**Point defects in crystals that contain indium compared by maximum shift of a host atom and outward shift of the neighbours**

Calculated values only: maximum shift of a host atom and outward shift of the neighbours of 13 point defects in crystals that contain indium, obtained with MACE 0.3.16 at the MACE-MPA-0 level.

```
crystal       crystal structure                                               defect  max. shift of a host atom (Å)  mean outward shift of neighbours (Å)
AlInO3                 P6_3/mmc                  In-on-Al antisite, cell of 30 atoms                          0.218                                  0.20
InPt5P                   P4/mmm                   In-on-P antisite, cell of 28 atoms                          0.147                                  0.15
InAlSb2                   P-4m2                  Sb-on-In antisite, cell of 32 atoms                          0.083                                  0.08
In2Ag9Au                 P4/mmm    In-on-Ag antisite (site 2 of 4), cell of 24 atoms                          0.103                                  0.03
ScInN2                     C2/m  N vacancy (next to 3 In and 3 Sc), cell of 23 atoms                          0.175                                  0.02
AgInTe2                   P-4m2                         Te vacancy, cell of 31 atoms                          0.727                                 -0.10
Al2In3As3P2                 R3m   Al-on-In antisite (next to 4 As), cell of 30 atoms                          0.161                                 -0.15
InAlN2                     P3m1                  Al-on-In antisite, cell of 36 atoms                          0.230                                 -0.20
Ga7InAs8                     Cm           Ga vacancy (site 7 of 7), cell of 31 atoms                          0.376                                 -0.27
AlGa2InP4                   R3m            P vacancy (site 2 of 8), cell of 47 atoms                          0.504                                 -0.35
AlInAs2                     R3m           In vacancy (site 1 of 2), cell of 31 atoms                          0.431                                 -0.37
Ga3In2Sb2As3                R3m           As vacancy (site 3 of 3), cell of 29 atoms                          1.209                                 -0.52
InCuO2                     R-3m                          O vacancy, cell of 27 atoms                          0.582                                 -0.58
```

A larger outward shift of the neighbours tends to come with a smaller maximum shift of a host atom in this set. The In-on-Al antisite in AlInO3 and the In-on-Ag antisite in In2Ag9Au go against this: the In-on-Al antisite in AlInO3 has the larger outward shift of the neighbours (0.20 Å against 0.03 Å), yet its maximum shift of a host atom is larger, 0.218 Å against 0.103 Å. Likewise for the Te vacancy in AgInTe2 against the Ga vacancy in Ga7InAs8: the outward shift of the neighbours of the Te vacancy in AgInTe2 is larger, -0.10 Å against -0.27 Å, yet its maximum shift of a host atom is larger, 0.727 Å against 0.376 Å. Mean maximum shift of a host atom: 0.696 Å for the 3 crystals that contain gallium, 0.286 Å for all others. At 1.209 Å, the maximum shift of a host atom of the As vacancy in Ga3In2Sb2As3 is the largest in the set, while the Sb-on-In antisite in InAlSb2 sits at the bottom with 0.083 Å.